Films that contain zinc and their surface energy and mean nearest-neighbour distance

This table gives surface energy and mean nearest-neighbour distance for 14 films that contain zinc. The values are not measured. They were calculated with SevenNet-l3i5, using SevenNet.

| crystal | crystal structure | film | surface energy (J/m²) | mean nearest-neighbour distance (Å) |
|---|---|---|---|---|
| LiZn(110) | CsCl type | 10.7 Å | 0.431 | 2.635 |
| ZnPtAs2(11-20) | R3m | 6.1 Å | 0.215 | 2.449 |
| Mg3Zn2O5(100) | C2/m | 13.1 Å | 2.239 | 2.031 |
| ScZn(110) | CsCl type | 9.3 Å | 0.846 | 2.812 |
| ZnAl(11-20) | R-3m | 4.3 Å | 0.887 | 2.766 |
| Mg3ZnO4(010) | C2/m | 7.6 Å | 1.860 | 2.047 |
| MgZnSe2(11-20) | P3m1 | 6.1 Å | 0.394 | 2.460 |
| Zn2SnO4(010) | Pbam | 4.9 Å | 0.383 | 1.946 |
| TiZnO3(0001) | R-3 | 18.8 Å | 0.461 | 1.911 |
| MgZn2O3(010) | Imm2 | 19.6 Å | 0.887 | 1.972 |
| YZnAsO(100) | P4/nmm | 4.0 Å | 0.664 | 2.297 |
| MgZn3O4(010) | Cm | 4.9 Å | 1.028 | 1.925 |
| MnZn2Cu(110) | P4/mmm | 3.8 Å | 1.268 | 2.592 |
| BaZnSO(100) | Cmcm | 5.9 Å | 0.556 | 2.247 |

Of all crystals in the table, ScZn(110) has the largest mean nearest-neighbour distance and TiZnO3(0001) the smallest. There is no clear trend linking the mean nearest-neighbour distance to the surface energy in this set of crystals.